Results: distance to the site's neighbours and change in volume per atom of point defects in crystals that contain carbon

The table below lists the distance to the site's neighbours and change in volume per atom of 14 point defects in crystals that contain carbon, all calculated with MACE-MPA-0 in MACE.

```
crystal     crystal structure                                              defect  mean distance to neighbours (Å)  change in volume (%)
NbSi6C7                   R3m                                             16.7% P                             1.88                 -1.56
Zr2Hf3C2N3                R3m                                              25% Ta                             2.25                 -1.21
HfTaNbC3                 I4mm                           W-doped, cell of 30 atoms                             2.24                 -0.66
Zr3CN2                  P-3m1                          Sc-doped, cell of 24 atoms                             2.28                 -0.55
Ga2Mo2C              P6_3/mmc                          Ge-doped, cell of 40 atoms                             2.84                 -0.20
Nb2SnC               P6_3/mmc                           O-doped, cell of 32 atoms                             2.27                  0.13
Re2C                 P6_3/mmc                          Ag-doped, cell of 24 atoms                             2.33                  0.26
Zr2NbCN2                 Imm2                                               10% O                             2.36                  0.27
SiC                  wurtzite  12.5% Al, −0.5% biaxial strain in the (0001) plane                             1.96                  0.46
Zr3NbC4                  R-3m                          Na-doped, cell of 32 atoms                             2.45                  0.66
Si2GeC                 P6_3mc                                            6.25% Ga                             2.10                  0.82
VC                  rock salt                                            12.5% Ti                             2.11                  1.31
Ta3Nb3C2N4                 Cm                                              25% Si                             2.39                  3.84
Ti2CN                    R-3m                                              25% Zr                             2.27                  7.55
```

The table shows no clear relationship between the change in volume per atom and the distance to the site's neighbours. Of all the entries, Ti2CN with 25% Zr comes out with the largest change in volume per atom (7.55 %) and NbSi6C7 with 16.7% P with the smallest change in volume per atom (-1.56 %).